## Calculated band gaps for crystals that contain calcium

We calculated the band gaps of 9 crystals that contain calcium with PBE, using SIESTA, and list them in the table. The geometries were taken from an earlier relaxation with PBEsol, a method different from the one used here. Unlike the other columns, the mean atomic mass is not calculated but taken from the chemical formula.

\begin{tabular}{lrr}
\hline
crystal & band gap (eV) & mean atomic mass (u) \\
\hline
BaCaMn2Bi4 (P4mm) & 0.0 & 140.4 \\
CaIr2 (cubic Laves) & 0.0 & 141.5 \\
CaMg2 (P6\_3/mmc) & 0.0 & 29.6 \\
CaAl2Si2 (P-3m1) & 0.0 & 30.0 \\
Ca4Bi2O (I4/mmm) & 0.8 & 84.9 \\
Sr3CaTi2Pb2O12 (P-4) & 1.7 & 50.3 \\
CaZnO2 (P3m1) & 2.5 & 34.4 \\
Ca2ZrHfO6 (P4/mmm) & 3.4 & 44.6 \\
Ca2ZrSnO6 (R3m) & 3.6 & 38.6 \\
\hline
\end{tabular}

Among the crystals, 5 contain oxygen. Their band gap averages 2.4 eV, while that of the others averages 0.0 eV. In this table, the band gap and the mean atomic mass show no clear relation to each other. Calculations of this kind do not tell us whether all of these crystals can actually be made, and some of them exist only on paper.